Calculations with PET-OMat-S in UPET yield the elastic constant C33, formation energy, elastic constant C12 and elastic constant C11 for 18 crystals that contain iron. These values make up the table.

```
crystal       structure  C33 (GPa)  formation energy (eV/atom)  C12 (GPa)  C11 (GPa)
ScFe3B2          P6/mmm      211.5                      -0.426     179.35      303.6
FeCoNi2Si8         P4mm      188.6                      -0.379      94.47      218.9
Ti2MnFe          P4/mmm      317.2                      -0.368     105.27      315.8
TlFe3S3          P6_3/m       69.3                      -0.367      12.28       19.0
Fe8Si6GeSn           R3      330.4                      -0.287     109.56      320.8
VFeNi3Pt3         P-4m2      281.4                      -0.272     166.81      282.5
CrFeRh4Ge2         R-3m      255.0                      -0.271     176.33      217.7
GaFe6Si            R-3m      346.7                      -0.193     112.01      300.1
Fe2CoNi2Pt5        P4mm      225.2                      -0.162      43.19      309.0
InFe2Rh3          P-3m1      258.9                      -0.146     130.85      275.3
Fe3Co4Ni2Ge3      P-3m1      281.6                      -0.139     128.57      247.1
Ga2Fe3Co3C         P4mm      226.2                      -0.113      91.30      309.5
MnFe2CoNi8       P4/mmm      239.8                      -0.079     131.14      226.4
FeNi2            I4/mmm      245.2                      -0.052      39.75      315.9
MnFeCoNi5        P4/mmm      234.4                      -0.016     109.47      182.7
Fe2CoPt             R3m      283.2                       0.021     136.50      268.8
FeW3               R-3m      476.6                       0.157     191.15      428.2
Zn2CrFe          P4/mmm      143.6                       0.206     123.69       89.6
```

Within this set, knowing the formation energy of a crystal says little about its elastic constant C12. Ti2MnFe and TlFe3S3 match closely in formation energy, at -0.368 eV/atom and -0.367 eV/atom respectively. Their elastic constants C12, 105.27 GPa and 12.28 GPa, do not. The formation energy is highest for Zn2CrFe (0.206 eV/atom). It is lowest for ScFe3B2 (-0.426 eV/atom).